**Films with (001) faces: surface energy and work function**

Here we look at 14 films with (001) faces. Their surface energy and work function were calculated with PBE, using VASP, and are collected in the table.

```
crystal      crystal structure    film  surface energy (J/m²)  work function (eV)
SrSi(001)                 Cmcm  12.2 Å                    0.6                 2.9
CaAg(001)                 Cmcm   4.7 Å                    0.6                 3.2
Ca2Sn(001)                Pnma  14.4 Å                    0.9                 3.2
NbB(001)                  Cmcm   7.9 Å                    3.2                 3.4
Nb(001)                    bcc  11.6 Å                    2.4                 3.5
NbW2(001)               I4/mmm  14.5 Å                    4.3                 4.1
Ti2Pd3(001)               Cmcm   6.9 Å                    1.5                 4.3
Al2Co(001)                P2/m  12.7 Å                    1.6                 4.4
IrTe2(001)                Pa-3  13.1 Å                    0.4                 4.5
RuSi(001)                P2_13   9.5 Å                    2.1                 4.6
TaW2(001)                 Fmmm   6.8 Å                    3.3                 4.9
Rh(001)                    fcc   7.7 Å                    2.4                 5.1
Ir(001)                    fcc   5.8 Å                    2.8                 5.4
TiS2(001)                Fd-3m   7.2 Å                    0.4                 5.7
```

If we separate the 3 crystals that contain niobium from the rest, the mean surface energy is 3.3 J/m² for the first group and 1.5 J/m² for the second. The surface energy does not follow the work function in any clear way for these crystals.